# The formation energy, density and volume per atom of crystals of three elements

For 17 crystals of three elements, the formation energy, density and volume per atom come from calculations with r2SCAN in VASP 6.6.1. The table collects them. The formula alone gives the mean atomic mass. No calculation was needed for it.

\begin{tabular}{lrrrrr}
\hline
crystal & structure & mean atomic mass (u) & formation energy (eV/atom) & density (g/cm³) & volume per atom (Å³) \\
\hline
Li6MoO6 & R-3 & 18.0 & -2.190 & 3.08 & 9.696 \\
ZrSiS & P4/nmm & 50.5 & -1.364 & 4.90 & 17.097 \\
Cu3BiTe4 & C2/m & 113.8 & -0.014 & 7.55 & 25.019 \\
GaIrRe6 & P4/nmm & 172.4 & 0.068 & 19.51 & 14.671 \\
Zr3CN & R-3 & 59.9 & -1.193 & 6.65 & 14.978 \\
HfTa2C3 & P2/m & 96.1 & -0.903 & 13.86 & 11.513 \\
ZrNi2Si2 & I4/mmm & 53.0 & -0.850 & 6.48 & 13.563 \\
HfSnTe4 & Imma & 134.6 & -0.531 & 6.70 & 33.350 \\
BaSrO4 & P4/mmm & 48.2 & -2.104 & 5.19 & 15.406 \\
YAl3Sb4 & Pmm2 & 82.1 & -0.153 & 4.46 & 30.581 \\
LiSnN & P6\_3mc & 46.6 & -0.297 & 5.11 & 15.123 \\
ScGaGe & P6\_3/mmc & 62.4 & -0.422 & 5.81 & 17.846 \\
Ba3Zr2S7 & I4/mmm & 68.2 & -2.196 & 4.21 & 26.920 \\
TiTaSi2 & Cmmm & 71.2 & -0.368 & 7.81 & 15.141 \\
WMo3N4 & Fmm2 & 66.0 & -0.461 & 10.90 & 10.053 \\
Ta3WO8 & Cmmm & 71.2 & -2.613 & 10.19 & 11.612 \\
ZrHf5C6 & C2/m & 88.0 & -1.161 & 11.65 & 12.545 \\
\hline
\end{tabular}

Crystals with a higher density mostly have a higher mean atomic mass as well. Compare Zr3CN with YAl3Sb4. The density is 6.65 g/cm³ for Zr3CN and 4.46 g/cm³ for YAl3Sb4. The mean atomic mass is 59.9 u for Zr3CN and 82.1 u for YAl3Sb4, so it is lower for the crystal with the higher density.

The lower density of YAl3Sb4 comes from the room its atoms take up. Its volume per atom is 30.581 Å³, against 14.978 Å³ for Zr3CN. This outweighs the higher atomic mass of YAl3Sb4. The density of Zr3CN is 6.65 g/cm³, close to the 6.70 g/cm³ of HfSnTe4. The mean atomic mass, however, is 59.9 u for Zr3CN and 134.6 u for HfSnTe4.